The band gap and density of 14 crystals of space group P2_1 are listed in the table below. All values were calculated with PBE in Quantum ESPRESSO 7.5.

| crystal | band gap (eV) | density (g/cm³) |
|---|---|---|
| AlPO4 | 5.516 | 2.09 |
| SiGeN2O | 3.641 | 3.64 |
| TiGeAs2O | 0.366 | 4.31 |
| KBiP2Se6 | 1.794 | 4.46 |
| RbBiP2Se6 | 1.896 | 4.52 |
| CsBiP2Se6 | 1.918 | 4.54 |
| NaBiP2Se6 | 1.690 | 4.75 |
| MnCrSi2 | 0.000 | 5.68 |
| Co2SbAsS2 | 0.511 | 6.69 |
| InSn2 | 0.000 | 6.89 |
| CoNiSiGe | 0.000 | 7.58 |
| GaFe2Sb | 0.000 | 8.59 |
| CoIrSi2 | 0.000 | 10.38 |
| CdAgIrSn | 0.000 | 11.45 |

Values of the density range from 2.09 g/cm³ for AlPO4 to 11.45 g/cm³ for CdAgIrSn. Across the table, a larger band gap mostly coincides with a lower density. The tendency does not hold for CsBiP2Se6 and TiGeAs2O. With a band gap of 1.918 eV, CsBiP2Se6 exceeds TiGeAs2O (0.366 eV), but its density, 4.54 g/cm³, is higher than that of TiGeAs2O, 4.31 g/cm³. The 3 crystals that contain oxygen have a mean density of 3.35 g/cm³, compared with 6.87 g/cm³ for the remaining crystals.